## Elastic constant C12 and minimum optical phonon frequency of crystals of space group P4/mmm

For 9 crystals of space group P4/mmm we now have elastic constant C12 and minimum optical phonon frequency, calculated at the SevenNet-0 level in SevenNet 0.13.0. They are all in the table.

| crystal | C12 (GPa) | min. optical phonon at Γ (cm⁻¹) |
|---|---|---|
| LaAl2FeO6 | 182.81 | −243 |
| YGaN2 | 119.09 | −238 |
| SrZrTi2O6 | 118.11 | −187 |
| KLaCd2O4 | 88.09 | −98 |
| HfVGe2 | 157.56 | −90 |
| EuNb2O6 | 50.76 | −68 |
| Ta2Ru9W | 253.16 | 44 |
| Nb2CrFe | 159.98 | 108 |
| TiZn2Co | 127.56 | 163 |

There is no obvious pattern linking minimum optical phonon frequency to elastic constant C12 among these crystals. Among the crystals, 4 contain oxygen. Their mean minimum optical phonon frequency is −149 cm⁻¹, against −3 cm⁻¹ for the remaining ones. Phonon frequencies are listed below. Negative values are how imaginary frequencies are written here, and they mean this form of the structure isn't stable.